Work function and surface energy for a set of films that contain tantalum

Calculated values of work function and surface energy are reported here for 14 films that contain tantalum. All calculations used PBEsol as implemented in the unnamed plane-wave code.

```
crystal            crystal structure    film  work function (eV)  surface energy (J/m²)
Y4TaN5(110)                       I4   5.3 Å               2.481                  1.926
HfTa2Nb2C5(010)                 Imm2   4.5 Å               3.317                  1.968
TiTaC(11-20)                    P3m1   7.6 Å               3.434                  3.263
Ta8W(100)                     I4/mmm   4.9 Å               3.817                  2.804
HfTaNbC3(11-20)                 P3m1   9.5 Å               3.820                  3.651
Ta2N(11-20)                    P-31m   5.3 Å               3.945                  3.436
ZrTaCu(100)                     I4mm   4.3 Å               3.951                  2.298
HfTa2Si6(001)                   C222   6.6 Å               4.182                  2.603
TaW2Si6(100)                    C2/m  11.9 Å               4.333                  2.582
TaMoO4(100)                     Cmmm  13.9 Å               4.348                  0.981
Ta2BP(11-20)                    R-3m   6.7 Å               4.558                  2.730
TaMo3N4(10-10)                 P-3m1   9.9 Å               4.699                  2.320
TaSi3Ge2C2(11-20)               P3m1   6.7 Å               4.758                  0.869
Ta5RuW4(110)                  P4/mmm   9.0 Å               4.800                  3.118
```

The highest surface energy in the table belongs to HfTaNbC3(11-20) (3.651 J/m²), the lowest to TaSi3Ge2C2(11-20) (0.869 J/m²). In this table, surface energy and work function appear unrelated.